### Crystals that contain chromium: formation energy, volume per atom, density of states near the Fermi level and net spin moment per atom

For 11 crystals that contain chromium, the table gives formation energy, volume per atom, density of states near the Fermi level and net spin moment per atom. Everything in it was computed with LDA in CP2K 2026.2.

| crystal | structure | formation energy (eV/atom) | volume per atom (Å³) | DOS within 0.2 eV of the Fermi level (states/eV per atom) | net moment per atom (μB) |
|---|---|---|---|---|---|
| Cr2Te3 | R-3 | -0.09 | 22.8 | 0.329 | 0.0 |
| CrPTe3 | C2/m | 0.01 | 25.9 | 0.348 | 0.5 |
| Cr2TeSe | P4mm | -0.08 | 19.3 | 0.830 | 0.2 |
| Cr2Se3 | R-3 | -0.48 | 17.9 | 0.157 | 0.0 |
| MnCrB8 | C2/m | -0.34 | 7.1 | 0.193 | 0.0 |
| CrPSe3 | C2/m | -0.23 | 20.7 | 0.351 | 0.6 |
| CrAs | NiAs type | -0.15 | 14.9 | 0.618 | 1.1 |
| CrTe2 | P-3m1 | -0.12 | 24.2 | 0.502 | 0.8 |
| Cr3GaP | Pm-3m | 0.48 | 14.7 | 0.844 | 1.3 |
| Cr2PIBr2 | Pmm2 | -0.47 | 23.2 | 0.314 | 1.0 |
| CrNiB8 | C2/m | -0.05 | 7.3 | 0.451 | 0.0 |

Crystals with a higher density of states near the Fermi level mostly have a higher formation energy as well, though not in every case. CrAs and CrPTe3 go against it. The density of states near the Fermi level of CrAs is higher than that of CrPTe3 (0.618 states/eV per atom and 0.348 states/eV per atom), but the formation energy of CrAs is lower: -0.15 eV/atom compared with 0.01 eV/atom. Cr2TeSe and Cr3GaP have nearly the same density of states near the Fermi level (0.830 states/eV per atom and 0.844 states/eV per atom), but clearly different values of formation energy: -0.08 eV/atom and 0.48 eV/atom. The density of states near the Fermi level ranges from 0.157 states/eV per atom for Cr2Se3 up to 0.844 states/eV per atom for Cr3GaP.